Volume per atom, formation energy and Fermi velocity for crystals of space group I4/mmm

This table collects calculated volume per atom, formation energy and Fermi velocity for 9 crystals of space group I4/mmm, obtained with PBE+D3(BJ) as implemented in GPAW 26.7.0.

```
crystal	volume per atom (Å³)	formation energy (eV/atom)	mean Fermi velocity (×10⁵ m/s)
Al2Cd	17.990	0.1177	13.4
WGe2	14.947	-0.0460	4.7
MoAs2	15.674	-0.0589	5.5
PtPb2	23.965	-0.0833	7.6
WN	11.684	-0.1280	3.8
PtBi2	24.162	-0.1349	7.9
WP2	13.317	-0.1547	6.8
PtSn2	21.367	-0.2687	8.6
TaAs2	16.289	-0.3428	9.0
```

At 24.162 Å³, the volume per atom of PtBi2 is the largest in the table, while WN has the smallest, 11.684 Å³. In general, a higher Fermi velocity goes with a larger volume per atom in this table, though not in every case. For Al2Cd and PtBi2, the tendency is reversed. Although Al2Cd has the higher Fermi velocity (13.4 ×10⁵ m/s against 7.9 ×10⁵ m/s), its volume per atom of 17.990 Å³ is smaller than that of PtBi2, 24.162 Å³.